The table below lists the distance to the site's neighbours, change in volume per atom and substitution energy of 12 point defects in crystals that contain silicon, calculated with PBE in GPAW.

| crystal | crystal structure | defect | mean distance to neighbours (Å) | change in volume (%) | substitution energy (eV) |
|---|---|---|---|---|---|
| SiGe5N8 | R-3m | O-doped, cell of 28 atoms | 2.0476 | 1.4 | -1.1 |
| Si7C | P-43m | B-doped, cell of 32 atoms | 2.1007 | 1.0 | -0.8 |
| Si2GeC | Pmm2 | Ga-doped, cell of 32 atoms | 2.4446 | -0.5 | -0.2 |
| WMoSi4 | P2 | Ga-doped, cell of 36 atoms | 2.6647 | 0.6 | 0.1 |
| SiGe5 | P3m1 | Al-doped, cell of 24 atoms | 2.4879 | 0.9 | 0.2 |
| SiGe | R-3m | P-doped, cell of 32 atoms | 2.4372 | -0.8 | 0.4 |
| Si9Ge7 | P3m1 | P-doped, cell of 48 atoms | 2.3989 | -0.2 | 0.4 |
| Si | C2/m | P-doped, cell of 32 atoms | 2.4007 | -0.4 | 0.5 |
| ZrHfSi2S2 | P4mm | Ti-doped, cell of 24 atoms | 2.6970 | -1.3 | 0.9 |
| WSiGe | Cmcm | As-doped, cell of 36 atoms | 2.7231 | 0.7 | 0.9 |
| SiC | wurtzite | B-doped, +1.5% biaxial strain in the (0001) plane, cell of 36 atoms | 1.9608 | 0.7 | 2.1 |
| ZrSiC2 | P6_3mc | La-doped, cell of 32 atoms | 2.3633 | 2.2 | 2.8 |

For the crystals listed, the substitution energy varies without any clear dependence on the distance to the site's neighbours. At 2.8 eV, La-doped ZrSiC2 has the highest substitution energy in the table, and O-doped SiGe5N8, at -1.1 eV, has the lowest.